**Results: change in volume per atom and distance to the site's neighbours of point defects in crystals that contain platinum**

In the table, 15 point defects in crystals that contain platinum are listed together with their change in volume per atom and distance to the site's neighbours, obtained from SevenNet-l3i5 calculations performed in SevenNet.

```
crystal     crystal structure                      defect  change in volume (%)  mean distance to neighbours (Å)
LaLuPt2Bi2                R3m                      25% Pb                −0.753                            2.867
PdPtSi2                Pmn2_1                      25% Sb                 9.775                            2.854
PtBiSb                     R3                    12.5% In                −0.738                            2.854
PtSi                     Pnma                    12.5% In                 3.543                            2.819
Pt3Rh              Cu3Au type                     3.7% Pd                −0.049                            2.792
Pt3Ru5                   Pmm2                    16.7% Au                 0.883                            2.774
Pt2SiGe                P2_1/m                      25% As                 0.393                            2.747
Pd4Pt2Si3                Amm2                    8.33% Sb                 2.445                            2.670
CoCuPt2                  Pmmm                    12.5% Pd                −0.113                            2.669
FeNi5Pt2               P4/mmm                       5% Pd                 1.213                            2.655
NiCu8Pt3                 Pmmm                    6.25% Co                −0.468                            2.586
Na2PtH6                 Fm-3m  Li-doped, cell of 36 atoms                −3.569                            2.463
PtRuO4                   Cmmm   F-doped, cell of 24 atoms                 1.094                            2.120
PtRu3O8                  Cmmm                     12.5% N                 0.242                            1.975
CoPtO2                   R-3m  Cu-doped, cell of 28 atoms                −0.246                            1.955
```

The smallest distance to the site's neighbours was calculated for Cu-doped CoPtO2, 1.955 Å, whereas LaLuPt2Bi2 with 25% Pb reaches the largest distance to the site's neighbours in the set, 2.867 Å. For the crystals listed here, the distance to the site's neighbours and the change in volume per atom appear to be unrelated. Separating the 3 crystals that contain oxygen from the others gives mean distances to the site's neighbours of 2.017 Å and 2.729 Å, respectively. The distance to the site's neighbours hardly distinguishes LaLuPt2Bi2 with 25% Pb from PdPtSi2 with 25% Sb, at 2.867 Å and 2.854 Å, whereas their changes in volume per atom differ markedly, −0.753 % against 9.775 %.